### Results on ionisation energy, electron affinity and band gap for films that contain sulfur

Listed below are the ionisation energy, electron affinity and band gap of 10 films that contain sulfur. All values are calculated, with TPSS as the method and VASP 6.6.1 as the program. The structures used here were relaxed beforehand with r2SCAN.

\begin{tabular}{lrrrrr}
\hline
crystal & crystal structure & film & ionisation energy (eV) & electron affinity (eV) & band gap (eV) \\
\hline
CsCSN(100) & Pnma & 8.2 Å & 5.5 & 1.11 & 4.381 \\
BeS(10-10) & wurtzite & 14.8 Å & 6.4 & 2.77 & 3.647 \\
Zn3SeS2(11-20) & P3m1 & 3.9 Å & 6.0 & 3.05 & 2.967 \\
K2S(111) & antifluorite & 12.7 Å & 3.2 & 0.86 & 2.305 \\
ThSO(100) & P4/nmm & 7.9 Å & 5.0 & 2.69 & 2.294 \\
CdPb2S3(100) & Immm & 4.0 Å & 4.8 & 2.81 & 2.042 \\
Pb5Se2S3(010) & Immm & 12.2 Å & 4.4 & 3.13 & 1.318 \\
Cd3SeS2(010) & Imm2 & 18.8 Å & 5.8 & 4.47 & 1.310 \\
Pb2SeS(100) & P4/nmm & 8.6 Å & 4.5 & 3.24 & 1.243 \\
Mg2SeS(100) & Pmmn & 5.6 Å & 4.7 & 3.94 & 0.714 \\
\hline
\end{tabular}

The table shows a tendency for the electron affinity to decrease as the band gap increases, though not without exceptions. The comparison of BeS(10-10) with K2S(111) runs against this tendency. Although the band gap of BeS(10-10) is larger, at 3.647 eV compared with 2.305 eV, its electron affinity of 2.77 eV is larger than the 0.86 eV of K2S(111). K2S(111) and ThSO(100) show that a similar band gap need not imply a similar electron affinity: their band gaps are 2.305 eV and 2.294 eV, their electron affinities 0.86 eV and 2.69 eV. For the 5 entries that contain selenium, the mean band gap amounts to 1.510 eV, as against 2.934 eV for the remainder. The band gap ranges from 0.714 eV for Mg2SeS(100) to 4.381 eV for CsCSN(100).